**Outward shift of the neighbours, defect formation energy and maximum shift of a host atom of point defects in crystals that contain titanium**

With the unnamed code, the outward shift of the neighbours, defect formation energy and maximum shift of a host atom were computed at the r2SCAN level for 14 point defects in crystals that contain titanium, which are collected in the following table.

```json
[
  {"crystal": "TiTaNb2C4", "crystal structure": "P2/m", "defect": "Ta-on-Nb antisite (site 2 of 2), cell of 32 atoms", "mean outward shift of neighbours (Å)": -0.02, "defect formation energy (eV)": -0.144, "max. shift of a host atom (Å)": 0.017},
  {"crystal": "TiAlRu2", "crystal structure": "P4/mmm", "defect": "Ru vacancy, cell of 31 atoms", "mean outward shift of neighbours (Å)": -0.01, "defect formation energy (eV)": 2.518, "max. shift of a host atom (Å)": 0.052},
  {"crystal": "TiVCo2Si2", "crystal structure": "Pmn2_1", "defect": "Ti-on-V antisite, cell of 24 atoms", "mean outward shift of neighbours (Å)": 0.02, "defect formation energy (eV)": -0.693, "max. shift of a host atom (Å)": 0.054},
  {"crystal": "TiAlNi2", "crystal structure": "Heusler", "defect": "Al-on-Ni antisite, cell of 32 atoms", "mean outward shift of neighbours (Å)": 0.08, "defect formation energy (eV)": 0.846, "max. shift of a host atom (Å)": 0.085},
  {"crystal": "TiPd5Si", "crystal structure": "P4/mmm", "defect": "Pd-on-Si antisite, cell of 28 atoms", "mean outward shift of neighbours (Å)": 0.10, "defect formation energy (eV)": 2.946, "max. shift of a host atom (Å)": 0.105},
  {"crystal": "TiSiC2", "crystal structure": "Cm", "defect": "C vacancy (site 6 of 10), cell of 39 atoms", "mean outward shift of neighbours (Å)": -0.09, "defect formation energy (eV)": 2.232, "max. shift of a host atom (Å)": 0.122},
  {"crystal": "Ba2TiNbO6", "crystal structure": "P4/mmm", "defect": "Ba vacancy, cell of 29 atoms", "mean outward shift of neighbours (Å)": 0.05, "defect formation energy (eV)": 4.112, "max. shift of a host atom (Å)": 0.171},
  {"crystal": "TiPtGe", "crystal structure": "R3m", "defect": "Pt-on-Ge antisite, −0.5% biaxial strain in the (111) plane, cell of 24 atoms", "mean outward shift of neighbours (Å)": 0.10, "defect formation energy (eV)": 2.337, "max. shift of a host atom (Å)": 0.171},
  {"crystal": "Ti3Ga", "crystal structure": "P6_3/mmc", "defect": "Ti vacancy, cell of 23 atoms", "mean outward shift of neighbours (Å)": -0.04, "defect formation energy (eV)": 2.021, "max. shift of a host atom (Å)": 0.172},
  {"crystal": "LuTiSi", "crystal structure": "P4/nmm", "defect": "Si-on-Ti antisite, cell of 24 atoms", "mean outward shift of neighbours (Å)": -0.04, "defect formation energy (eV)": 0.213, "max. shift of a host atom (Å)": 0.174},
  {"crystal": "Ti3MoSi2C6", "crystal structure": "C2", "defect": "Si vacancy, cell of 35 atoms", "mean outward shift of neighbours (Å)": 0.34, "defect formation energy (eV)": 3.373, "max. shift of a host atom (Å)": 0.364},
  {"crystal": "Ba2SrTi3O9", "crystal structure": "Pm", "defect": "Ti-on-Ba antisite (site 2 of 2), cell of 30 atoms", "mean outward shift of neighbours (Å)": -0.03, "defect formation energy (eV)": 3.051, "max. shift of a host atom (Å)": 0.396},
  {"crystal": "Ti2SiGe", "crystal structure": "C2/m", "defect": "Ti-on-Ge antisite, +2.4% biaxial strain in the (001) plane, cell of 36 atoms", "mean outward shift of neighbours (Å)": -0.04, "defect formation energy (eV)": -0.650, "max. shift of a host atom (Å)": 0.450},
  {"crystal": "Ti3WSi3Ge", "crystal structure": "Pm", "defect": "Ge-on-W antisite, cell of 32 atoms", "mean outward shift of neighbours (Å)": 0.06, "defect formation energy (eV)": 1.201, "max. shift of a host atom (Å)": 0.481}
]
```

Of all entries, the Ge-on-W antisite in Ti3WSi3Ge has the largest maximum shift of a host atom, at 0.481 Å, and the Ta-on-Nb antisite in TiTaNb2C4 the smallest, at 0.017 Å. No clear relation between the maximum shift of a host atom and the defect formation energy is seen in this table. The defects are neutral, and their energies are given for atoms exchanged with the pure elements.